Minimum direct gap, mean nearest-neighbour distance and density of crystals of space group Imm2 from calculation

Calculations with PBE+D3 in CP2K supplied the minimum direct gap, mean nearest-neighbour distance and density shown here for 11 crystals of space group Imm2.

```
crystal       minimum direct gap (eV)  mean nearest-neighbour distance (Å)  density (g/cm³)
AlB3N4                          3.142                                 1.50             2.35
Al3AsP2                         1.591                                 2.38             2.83
Al4GaAs5                        1.504                                 2.47             3.93
In2B3N5                         1.318                                 1.70             6.06
Ga3AsP2                         1.098                                 2.38             4.47
B3PN2                           0.820                                 1.65             3.28
AlGa2As3                        0.762                                 2.47             4.65
GaIn2P3                         0.709                                 2.44             4.50
Ga2InN3                         0.584                                 2.00             6.30
GaIn2AsP2                       0.207                                 2.51             4.80
Al2Ga3Sb3As2                    0.195                                 2.54             4.77
```

Density and minimum direct gap tend to move in opposite directions here: where the density is higher, the minimum direct gap is usually smaller. For In2B3N5 (density 6.06 g/cm³, minimum direct gap 1.318 eV) and GaIn2P3 (density 4.50 g/cm³, minimum direct gap 0.709 eV), the tendency fails: the higher density belongs to In2B3N5, yet its minimum direct gap is larger. Among all entries, AlB3N4 shows the largest minimum direct gap (3.142 eV) and Al2Ga3Sb3As2 the smallest (0.195 eV).